### Computed transverse speed of sound, Young's modulus, elastic constant C44 and minimum optical phonon frequency for a set of crystals of three elements

Listed below are the transverse speed of sound, Young's modulus, elastic constant C44 and minimum optical phonon frequency of 8 crystals of three elements, each computed at the PBEsol level with VASP 6.6.1.

| crystal | structure | transverse speed of sound (km/s) | Young's modulus (GPa) | C44 (GPa) | min. optical phonon at Γ (cm⁻¹) |
|---|---|---|---|---|---|
| ZnAlPd | half-Heusler | 1.410 | 38 | 14.05 | 182.63 |
| Pb3Se2S | P-3m1 | 1.950 | 79 | 49.09 | 46.42 |
| SrAl2Bi2 | P6_3/mmc | 1.982 | 58 | 23.17 | 27.71 |
| Zn3CdO4 | I-42m | 2.295 | 88 | 50.99 | 101.92 |
| SnPbO3 | cubic perovskite | 3.068 | 220 | 79.33 | −114.44 |
| KCaF3 | cubic perovskite | 3.187 | 69 | 16.85 | −50.36 |
| Al2AsP | R-3m | 3.548 | 126 | 58.11 | 138.61 |
| AlInO3 | R32 | 3.892 | 235 | 83.00 | 149.09 |

The highest minimum optical phonon frequency in the set belonged to ZnAlPd, at 182.63 cm⁻¹, while SnPbO3 had the lowest minimum optical phonon frequency, at −114.44 cm⁻¹. Within this table, the minimum optical phonon frequency could not be predicted from the Young's modulus.

In the table, imaginary phonon frequencies were listed as negative numbers. Their presence showed that the structure was not stable in the form considered.